Computed mean nearest-neighbour distance, lattice parameter b and formation energy for crystals of space group Pmc2_1 that contain boron

The table lists 6 crystals of space group Pmc2_1 that contain boron. For each crystal it gives the mean nearest-neighbour distance, lattice parameter b and formation energy. All values were calculated with PBE in VASP.

| crystal | mean nearest-neighbour distance (Å) | b (Å) | formation energy (eV/atom) |
|---|---|---|---|
| CoNiB2 | 1.95 | 3.9134 | -0.3107 |
| FeNiB2 | 1.96 | 3.9363 | -0.3307 |
| FeCoB2 | 1.96 | 3.9468 | -0.3729 |
| FePdB2 | 1.97 | 4.3569 | -0.1181 |
| NaBS2 | 2.05 | 4.4036 | -0.6361 |
| GaBP2 | 2.09 | 6.2153 | -0.2413 |

The mean nearest-neighbour distance ranges from 1.95 Å to 2.09 Å. The low end is CoNiB2. The high end is GaBP2. Crystals with a larger lattice parameter b mostly have a larger mean nearest-neighbour distance as well. This is a tendency, not a strict rule.